**Table of effective hole mass, minimum direct gap and effective electron mass for crystals that contain silicon**

Below are effective hole mass, minimum direct gap and effective electron mass for 7 crystals that contain silicon. They come from calculations with PBEsol, carried out in Quantum ESPRESSO 7.5. The mean atomic mass needs no calculation, since it follows from the formula of each crystal.

```
crystal          mean atomic mass (u)  hole mass (mₑ)  minimum direct gap (eV)  electron mass (mₑ)
ScTiInSiO7 (P1)                  31.6           1.735                    3.462                 0.9
Zr3Si3N8 (R-3m)                  33.6           0.631                    1.475                 0.5
SiC (P-6m2)                      20.0           0.547                    2.669                 0.4
MgZnSiO4 (Imma)                  26.0           1.118                    3.005                 0.3
ZrSi5C6 (P3m1)                   25.3           0.272                    0.699                 0.3
Si11Ge3 (Imm2)                   37.6           0.194                    0.369                 0.3
Si7Ge (R3m)                      33.7           0.200                    1.250                 0.3
```

The effective hole mass is largest for ScTiInSiO7, with 1.735 mₑ, and smallest for Si11Ge3, with 0.194 mₑ. There is a tendency for minimum direct gap and effective hole mass to go up together, with some exceptions. For SiC and Zr3Si3N8 the order is different: SiC has the larger minimum direct gap (2.669 eV versus 1.475 eV), while its effective hole mass (0.547 mₑ) is smaller than that of Zr3Si3N8 (0.631 mₑ).